Below are 14 crystals that contain barium with their mean nearest-neighbour distance and band gap. We computed them with PBE+D3(BJ), using SIESTA. The mean atomic mass was not computed. It is taken from each formula.

| crystal | mean nearest-neighbour distance (Å) | band gap (eV) | mean atomic mass (u) |
|---|---|---|---|
| BaBiBrO2 (I4mm) | 2.59 | 1.5 | 91.64 |
| K2BaSnO4 (C2/m) | 2.34 | 1.6 | 49.78 |
| BaCaF4 (R-3m) | 2.44 | 6.4 | 42.23 |
| Ba2SO (R-3m) | 2.92 | 2.1 | 80.68 |
| Ba2AgIO6 (Fm-3m) | 2.23 | 0.0 | 60.54 |
| Ba3ZnP2S (P4/mmm) | 2.74 | 0.4 | 81.63 |
| BaLi4N2 (I4_1/amd) | 2.09 | 0.8 | 27.59 |
| KBa2Na3Sn2O8 (P1) | 2.26 | 1.4 | 46.76 |
| BaS2 (Cmcm) | 2.51 | 1.0 | 67.15 |
| BaCuTeF (P4/nmm) | 2.67 | 1.2 | 86.87 |
| BaLiTeF (P4/nmm) | 2.72 | 2.9 | 72.72 |
| K3Ba2NaSn2O8 (P1) | 2.30 | 1.5 | 48.77 |
| BaAgTeF (P4/nmm) | 2.79 | 1.8 | 97.95 |
| BaSn2PbO6 (Pmm2) | 2.20 | 0.4 | 67.79 |

In mean nearest-neighbour distance, BaLi4N2 sits at the bottom with 2.09 Å. Ba2SO sits at the top with 2.92 Å. A higher mean atomic mass tends to go with a larger mean nearest-neighbour distance. BaSn2PbO6 and BaCaF4 break the trend. With 67.79 u, the mean atomic mass of BaSn2PbO6 is higher than the 42.23 u of BaCaF4. The mean nearest-neighbour distance of BaSn2PbO6 is smaller, though: 2.20 Å against 2.44 Å. BaBiBrO2 and Ba2SO are also an exception. BaBiBrO2 has the higher mean atomic mass (91.64 u against 80.68 u), but its mean nearest-neighbour distance is smaller: 2.59 Å against 2.92 Å.